Elastic constant C12, elastic constant C11 and formation energy for a set of crystals that contain tin

The elastic constant C12, elastic constant C11 and formation energy of 9 crystals that contain tin were obtained from PET-OMat-S calculations run in UPET, and the results are tabulated here.

| crystal | structure | C12 (GPa) | C11 (GPa) | formation energy (eV/atom) |
|---|---|---|---|---|
| SnPb2SeS2 | I4/mmm | 51.9 | 79.63 | -0.5095 |
| Ag2AuSn | P3m1 | 77.2 | 78.74 | 0.0347 |
| CoAg2Sn2 | P-6m2 | 72.3 | 143.68 | 0.0136 |
| Co5AuSn6 | P-3m1 | 64.6 | 121.12 | -0.0631 |
| YTiSn | P4/nmm | 69.4 | 97.55 | -0.5482 |
| LiMgSn | half-Heusler | 34.9 | 60.18 | -0.1242 |
| Ge2SnN4 | R3m | 107.9 | 379.09 | 0.1141 |
| Mn2GaAg4Sn | R-3m | 73.8 | 130.74 | 0.1156 |
| MnAg2Sn | Heusler | 88.7 | 72.26 | 0.1472 |

The formation energy ranged from -0.5482 eV/atom for YTiSn to 0.1472 eV/atom for MnAg2Sn. In most cases, a higher formation energy went with a higher elastic constant C12. One counterexample was LiMgSn, whose formation energy of -0.1242 eV/atom was higher than that of YTiSn, at -0.5482 eV/atom. Its elastic constant C12, 34.9 GPa, was nevertheless lower than the 69.4 GPa found for YTiSn. Of the crystals in the table, 4 contain silver. Their formation energy averaged 0.0778 eV/atom, whereas the others averaged -0.2262 eV/atom.